**Maximum shift of a host atom, density of states near the Fermi level and defect formation energy for silicon vacancies**

This table holds calculated maximum shift of a host atom, density of states near the Fermi level and defect formation energy for 12 silicon vacancies. The method is r2SCAN, and the program is the unnamed code.

```
crystal	crystal structure	defect	max. shift of a host atom (Å)	DOS within 0.4 eV of the Fermi level (states/eV per atom)	defect formation energy (eV)
W3Si5Ge	Fmm2	Si vacancy (next to 1 Ge, 4 Si and 5 W), cell of 26 atoms	0.129	0.323	2.5
Si4Sn3C3	R3m	Si vacancy (next to 3 Si), cell of 29 atoms	0.689	0.212	1.3
HfSi	Pnma	Si vacancy, cell of 31 atoms	0.102	0.382	1.0
Sc4Ir7Si6	Im-3m	Si vacancy, cell of 33 atoms	0.218	0.476	3.7
Si4GeSn3	P2	Si vacancy (site 2 of 3), cell of 31 atoms	0.637	0.181	1.8
Si5GeC4	Imm2	Si vacancy (next to 2 C), cell of 29 atoms	0.413	0.131	0.8
W2MoSi5Ge	Cm	Si vacancy (next to 1 Mo, 5 Si and 4 W), cell of 26 atoms	0.125	0.350	2.9
Si5C3	P3m1	Si vacancy (site 3 of 5), cell of 31 atoms	0.406	0.098	-2.2
Y2AlSi2	Immm	Si vacancy, cell of 34 atoms	0.043	0.405	1.9
NiPdSi2	Pmn2_1	Si vacancy (site 1 of 2), cell of 31 atoms	0.175	0.257	1.1
BaPtSi3	I4mm	Si vacancy (5-fold site), cell of 24 atoms	0.391	0.309	0.9
ThSi	P6_3/mmc	Si vacancy, cell of 31 atoms	0.088	0.403	2.0
```

As density of states near the Fermi level rises, maximum shift of a host atom mostly falls. Against this tendency, the density of states near the Fermi level of the Si vacancy in Si4Sn3C3 exceeds that of the Si vacancy in Si5C3 (0.212 states/eV per atom against 0.098 states/eV per atom), while its maximum shift of a host atom is larger: 0.689 Å against 0.406 Å. The Si vacancy in Sc4Ir7Si6 likewise runs against the trend. Its density of states near the Fermi level of 0.476 states/eV per atom is higher than the 0.382 states/eV per atom of the Si vacancy in HfSi, while its maximum shift of a host atom of 0.218 Å is larger than the 0.102 Å of the Si vacancy in HfSi.

Defect energies are for neutral defects, with atoms exchanged with the pure elements.